## Crystals that contain selenium compared by maximum zone-centre phonon frequency without LO shift and effective electron mass

For 10 crystals that contain selenium we give the maximum zone-centre phonon frequency without LO shift and effective electron mass. All values were computed with PBE using VASP 6.6.1.

```
crystal             max. phonon at Γ, no LO shift (cm⁻¹)  electron mass (mₑ)
ZnCdSeS (R3m)                                        262                0.10
BaSe (rock salt)                                     100                0.42
BiSb3Te4Se2 (Cm)                                     171                0.13
ZnCdTeSe (P3m1)                                      192                0.07
Na3AsSe4 (P-42_1c)                                   293                0.49
Zn4TeSe3 (P-43m)                                     195                0.08
Mg4TeSe3 (P-43m)                                     307                0.21
MgZn2Se3 (P3m1)                                      298                0.12
MgZn3Se4 (Pmm2)                                      292                0.12
Mg3Se2S (I-4m2)                                      344                0.21
```

Across this table, the effective electron mass gives no clear guide to the maximum zone-centre phonon frequency without LO shift. The effective electron mass ranges from 0.07 mₑ for ZnCdTeSe to 0.49 mₑ for Na3AsSe4. Averaged over the 5 crystals that contain zinc, the effective electron mass is 0.10 mₑ, against 0.29 mₑ for the rest.